Crystals of space group R-3: net spin moment per atom and effective hole mass

This page collects net spin moment per atom and effective hole mass for 7 crystals of space group R-3. All values come from PBEsol calculations in VASP.

| crystal | net moment per atom (μB) | hole mass (mₑ) |
|---|---|---|
| Mn3WO6 | 1.50 | 2.0 |
| Mn3ZnO7 | 0.82 | 4.7 |
| MnCdC2O6 | 0.50 | 3.5 |
| La2MnCdO6 | 0.30 | 2.8 |
| LiLa2FeO6 | 0.30 | 1.2 |
| CaMnO3 | 0.00 | 3.6 |
| MnZnO3 | 0.00 | 2.1 |

Across the table, net spin moment per atom and effective hole mass vary without a clear pattern between them.